A computational survey of mean nearest-neighbour distance and density of states near the Fermi level in crystals that contain aluminium

The following table summarizes calculated mean nearest-neighbour distance and density of states near the Fermi level for 7 crystals that contain aluminium. The calculations employed PBEsol as implemented in VASP.

| crystal | mean nearest-neighbour distance (Å) | DOS within 0.2 eV of the Fermi level (states/eV per atom) |
|---|---|---|
| Al5Ga (C2/m) | 2.79 | 0.4 |
| Al4CuAg (Cmmm) | 2.53 | 0.3 |
| AlInAu2Sb4 (P222) | 2.80 | 0.5 |
| AlInSbN (P3m1) | 2.16 | 0.2 |
| YAl2InAs4 (P4/mmm) | 2.73 | 0.3 |
| LuAl2 (cubic Laves) | 2.87 | 0.6 |
| Al3Pt (Cu3Au type) | 2.76 | 0.4 |

The density of states near the Fermi level ranges from 0.2 states/eV per atom for AlInSbN to 0.6 states/eV per atom for LuAl2. A larger mean nearest-neighbour distance is, for the most part, accompanied by a higher density of states near the Fermi level.